## Calculated maximum atomic spin moment and mean nearest-neighbour distance for crystals of two elements

Calculated maximum atomic spin moment and mean nearest-neighbour distance for 12 crystals of two elements (r2SCAN+D3(BJ), VASP). Unlike the other columns, the mean atomic mass follows from the formula alone.

| crystal | mean atomic mass (u) | max. spin moment of an atom (μB) | mean nearest-neighbour distance (Å) |
|---|---|---|---|
| VF4 (P2_1/c) | 25.39 | 1.009 | 1.81 |
| CoO2 (CdI2 type) | 30.31 | 0.698 | 1.86 |
| CuF2 (Pbca) | 33.85 | 0.736 | 1.91 |
| MoO2 (I4_1/amd) | 42.65 | 1.849 | 2.01 |
| CuCl2 (C2/m) | 44.82 | 0.550 | 2.28 |
| TiCl3 (R-3) | 38.55 | 0.866 | 2.41 |
| VSe2 (CdI2 type) | 69.63 | 1.319 | 2.47 |
| GdN (rock salt) | 85.63 | 6.791 | 2.48 |
| VSe2 (R3m) | 69.63 | 1.271 | 2.49 |
| VTe2 (CdI2 type) | 102.05 | 1.608 | 2.71 |
| CrI2 (P2_1) | 101.93 | 3.811 | 2.74 |
| TiTe2 (Pa-3) | 101.02 | 1.375 | 2.86 |

The largest maximum atomic spin moment in the table is that of GdN (6.791 μB), the smallest that of CuCl2 (0.550 μB). Where the maximum atomic spin moment is larger, the mean atomic mass tends to be higher as well. Compare VF4 with CuCl2: VF4 has the larger maximum atomic spin moment (1.009 μB against 0.550 μB) but the lower mean atomic mass (25.39 u against 44.82 u).